For 10 sheets that contain bismuth, the electron affinity and ionisation energy given below were calculated with HSE06 using VASP 6.6.1. Before these calculations, the structures had been relaxed using PBE+D3(BJ).

```
crystal,form,electron affinity (eV),ionisation energy (eV)
MnBi2Te4,2 layers,3.829,4.81
BiSb3Te4Se2,single layer,4.195,5.26
BiSb3Te6,2 layers,4.216,4.88
Bi3SbTe6,single layer,4.231,5.58
MnBi2Te2Se2,2 layers,4.242,5.66
Bi4BrCl3O4,single layer,4.492,8.12
BiSb3Te2Se4,single layer,4.534,5.85
Bi2TeSe2,2 layers,4.684,5.54
BiSbS3,single layer,4.742,6.66
BiSbSe3,2 layers,4.811,5.73
```

Crystals with a higher ionisation energy generally have a larger electron affinity as well. One departure from the trend concerns Bi4BrCl3O4 and BiSbSe3. The ionisation energy is 8.12 eV for Bi4BrCl3O4 and 5.73 eV for BiSbSe3, while the electron affinity is 4.492 eV and 4.811 eV respectively, so the electron affinity of Bi4BrCl3O4 is smaller. Likewise, MnBi2Te2Se2 and Bi2TeSe2 do not follow the pattern. With 5.66 eV, MnBi2Te2Se2 has the higher ionisation energy of the two, compared with 5.54 eV for Bi2TeSe2, yet the electron affinity of MnBi2Te2Se2 (4.242 eV) is smaller than that of Bi2TeSe2 (4.684 eV). A mean electron affinity of 4.276 eV applies to the 7 crystals that contain tellurium, while the rest average 4.682 eV. The electron affinity ranges from 3.829 eV for MnBi2Te4 to 4.811 eV for BiSbSe3.